Below are 8 crystals that contain niobium with their volume per atom and density. The values come from PBEsol calculations run in VASP 6.6.1. The mean atomic mass is given for reference. It is derived from the formula, not computed.

```
crystal,structure,volume per atom (Å³),mean atomic mass (u),density (g/cm³)
NbGaCS,R3m,13.4,51.68,6.411
NbFe3,Fm-3m,12.3,65.11,8.801
TiNbCo6,P4/mmm,11.2,61.80,9.152
NbB,Cmcm,11.2,51.86,7.682
TaNb2C3,P-3m1,11.0,67.13,10.142
ZrHfNb2O8,Pm,10.9,48.63,7.396
Nb2CN,Amm2,10.8,52.96,8.177
HfTa2NbN4,P-6m2,10.6,86.17,13.452
```

At one end of the density column stands HfTa2NbN4 with 13.452 g/cm³. At the other end stands NbGaCS with 6.411 g/cm³. There is a broad trend in the table. A higher mean atomic mass tends to go with a higher density, though not in every case.

NbGaCS and ZrHfNb2O8 go against this. Although NbGaCS has the higher mean atomic mass of the two (51.68 u and 48.63 u), its density of 6.411 g/cm³ is lower than the 7.396 g/cm³ of ZrHfNb2O8. NbGaCS has the heavier atoms, yet it is the less dense of the two. The reason is that its atoms take up more room: 13.4 Å³ per atom against 10.9 Å³ for ZrHfNb2O8.